The table gives densities of states near the Fermi level for 10 crystals of space group R-3m, calculated with PBEsol in Quantum ESPRESSO. Relaxation of the structures was done earlier, with PBE. The mean atomic mass column follows directly from each formula.

| crystal | mean atomic mass (u) | DOS within 0.2 eV of the Fermi level (states/eV per atom) |
|---|---|---|
| Hf3N2 | 113 | 0.32 |
| Zn3Au | 98 | 0.27 |
| Hf5CN4 | 96 | 0.29 |
| Al2Cu3Rh3 | 69 | 0.74 |
| Li2ScTiRh4 | 65 | 0.46 |
| Ti4TaC5 | 43 | 0.23 |
| TiNbC2 | 41 | 0.32 |
| Al3Ni2 | 40 | 0.63 |
| ZrV3C4 | 37 | 0.50 |
| Ti4C3N | 30 | 0.21 |

Al2Cu3Rh3 has the highest density of states near the Fermi level in the table, 0.74 states/eV per atom. The lowest belongs to Ti4C3N, with 0.21 states/eV per atom. In these data, mean atomic mass does not follow density of states near the Fermi level in any clear way.